A table of crystals that contain iron with their volumes per atom

The table below lists the volumes per atom of 18 crystals that contain iron, as calculated with PET-OMat-S in UPET 0.3.1. The mean atomic mass in the table is not a result of the calculations. It follows directly from the chemical formula. These calculations say nothing about whether all of the crystals can be made. Some are purely hypothetical and exist only on paper.

```
crystal      structure  mean atomic mass (u)  volume per atom (Å³)
FeN          rock salt                  34.9                 8.209
Fe3Co5            Amm2                  57.8                10.791
Mn2FeNi           P2/m                  56.1                11.112
MnFeCo            Cmme                  56.6                11.407
NaMnFeO4          Imma                  28.3                11.601
Fe2Ni2Ru          I4mm                  66.0                11.787
Fe3Pd            P-3m1                  68.5                11.975
Fe4Ni2Pt          R-3m                  76.5                12.329
NaHf2FeO6        I-42m                  53.2                12.337
Fe3Co2Pd          Cmmm                  65.3                12.407
MnFeNi3Ir3       P-4m2                 107.9                12.551
FeNi4Pd2Pt        Pmm2                  87.3                12.753
MnFe2Ni2Pt3       Pmmm                 108.7                13.415
Fe2Co3Ag3         P4mm                  76.5                13.909
MnFeRh2        Heusler                  79.2                13.938
Fe4PdPt3          Cmmm                 114.4                13.947
TaFe         CsCl type                 118.4                14.369
Lu2FeRuSi2       P-4m2                  93.8                17.711
```

Among these crystals, Lu2FeRuSi2 has the largest volume per atom and FeN the smallest. In most cases, the crystals whose volume per atom is larger are also those whose mean atomic mass is higher. Consider, as a counterexample, NaMnFeO4 and Fe3Co5. The volume per atom is 11.601 Å³ for NaMnFeO4 and 10.791 Å³ for Fe3Co5, whereas the mean atomic mass is 28.3 u and 57.8 u, so the mean atomic mass of NaMnFeO4 is lower despite its larger volume per atom.